In this example, 15 crystals of three elements are compared. Their minimum optical phonon frequency, maximum zone-centre phonon frequency without LO shift and density were calculated with PET-OMAD-S, using UPET. The column of mean atomic mass was not produced by the calculations. It is simply worked out from the formula.

| crystal | structure | mean atomic mass (u) | min. optical phonon at Γ (cm⁻¹) | max. phonon at Γ, no LO shift (cm⁻¹) | density (g/cm³) |
|---|---|---|---|---|---|
| RbLiH2 | P4/mmm | 24 | -533 | 907 | 2.1 |
| Mg2AsI | P3m1 | 63 | 44 | 329 | 3.3 |
| ScNbS3 | R-3 | 47 | -49 | 370 | 4.1 |
| ScAlN2 | P-3m1 | 25 | 122 | 738 | 4.3 |
| Ti2AlCu | Pmmm | 47 | 156 | 332 | 5.3 |
| Ag2SnBr6 | Fm-3m | 90 | -88 | 230 | 5.3 |
| Ti4Ge3C | Pm | 53 | 98 | 578 | 5.3 |
| BaZn2P2 | I4/mmm | 66 | 78 | 291 | 5.3 |
| Ga3In5N8 | P-4 | 56 | 93 | 632 | 6.7 |
| RbW2O6 | Fm-3m | 61 | 165 | 912 | 7.8 |
| TaAl4W | Cmmm | 79 | -124 | 352 | 8.4 |
| TaGe2Pb | Pmm2 | 133 | -78 | 264 | 8.8 |
| Nb2RuN3 | P-62m | 55 | -235 | 634 | 8.9 |
| Cu2AgSn | Pm | 88 | 65 | 200 | 9.6 |
| TaVGe | P4/nmm | 102 | 70 | 315 | 11.3 |

Of all crystals in the table, RbW2O6 has the highest maximum zone-centre phonon frequency without LO shift, 912 cm⁻¹, while Cu2AgSn has the lowest maximum zone-centre phonon frequency without LO shift, 200 cm⁻¹. It can be seen that mean atomic mass and maximum zone-centre phonon frequency without LO shift mostly run in opposite directions: the crystals with a higher mean atomic mass usually have a lower maximum zone-centre phonon frequency without LO shift.

Not all crystals follow the trend, as RbW2O6 and ScNbS3 show. The mean atomic mass is higher for RbW2O6 (61 u versus 47 u), but the maximum zone-centre phonon frequency without LO shift of RbW2O6, 912 cm⁻¹, is higher than that of ScNbS3, 370 cm⁻¹. Another exception is seen when Ga3In5N8 is compared with Ti2AlCu. Although the mean atomic mass of Ga3In5N8 is higher (56 u versus 47 u), the maximum zone-centre phonon frequency without LO shift of Ga3In5N8 is higher, with 632 cm⁻¹ against 332 cm⁻¹. When the mean maximum zone-centre phonon frequency without LO shift is taken separately, 668 cm⁻¹ is obtained for the 3 crystals that contain nitrogen and 423 cm⁻¹ for the others.

When the phonon frequencies are read from this table, any negative value is to be understood as an imaginary frequency. A structure with an imaginary frequency is not stable in this form.